**Band gap, volume per atom and density across crystals of space group I-4**

The table lists the band gap, volume per atom and density of 8 crystals of space group I-4, calculated with rSCAN in GPAW.

<table>
<tr><th>crystal</th><th>band gap (eV)</th><th>volume per atom (Å³)</th><th>density (g/cm³)</th></tr>
<tr><td>LaScNb2O8</td><td>3.982</td><td>12.417</td><td>5.546</td></tr>
<tr><td>LaScTaNbO8</td><td>4.033</td><td>12.421</td><td>6.525</td></tr>
<tr><td>LaScTa2O8</td><td>4.299</td><td>12.433</td><td>7.499</td></tr>
<tr><td>ZnAlGaSiAs4</td><td>1.595</td><td>22.177</td><td>4.585</td></tr>
<tr><td>AlGaSe5</td><td>1.942</td><td>25.214</td><td>4.625</td></tr>
<tr><td>ZnGa2Te4</td><td>1.468</td><td>30.610</td><td>5.543</td></tr>
<tr><td>AlGaTe5</td><td>1.496</td><td>32.909</td><td>5.296</td></tr>
<tr><td>ZnIn2Te4</td><td>1.322</td><td>34.072</td><td>5.608</td></tr>
</table>

The band gap and the volume per atom mostly move in opposite directions across the table. One exception is LaScTa2O8 compared with LaScNb2O8. Its band gap is larger (4.299 eV against 3.982 eV), while its volume per atom is larger (12.433 Å³ against 12.417 Å³). ZnIn2Te4 tops the table in volume per atom with 34.072 Å³. LaScNb2O8 sits at the bottom with 12.417 Å³.